Calculated effective electron mass, density, formation energy and mean nearest-neighbour distance of crystals of space group Cm that contain bromine

The effective electron mass, density, formation energy and mean nearest-neighbour distance of 8 crystals of space group Cm that contain bromine are listed in the table below. All values were calculated at the PBEsol level with GPAW.

| crystal | electron mass (mₑ) | density (g/cm³) | formation energy (eV/atom) | mean nearest-neighbour distance (Å) |
|---|---|---|---|---|
| Mg4IBr7 | 0.3 | 4.04 | -1.555 | 2.6510 |
| CsAuBr2Cl | 0.1 | 5.48 | -1.055 | 2.6898 |
| Ca4IBr7 | 0.7 | 3.55 | -2.138 | 2.8861 |
| Rb2Ge2I3Br3 | 0.1 | 4.20 | -1.098 | 2.9049 |
| Cs2Ge2I3Br3 | 0.1 | 4.57 | -1.156 | 2.9284 |
| Sr4IBr7 | 0.3 | 3.78 | -2.215 | 3.0405 |
| In4I2BrCl | 0.2 | 5.41 | -0.672 | 3.0577 |
| CsSrBr3 | 0.4 | 3.69 | -2.140 | 3.1193 |

A larger effective electron mass is generally accompanied by a lower density, although the trend is not strict. An exception is found for In4I2BrCl and Rb2Ge2I3Br3. The effective electron mass of In4I2BrCl is larger (0.2 mₑ against 0.1 mₑ), yet its density is higher (5.41 g/cm³ against 4.20 g/cm³).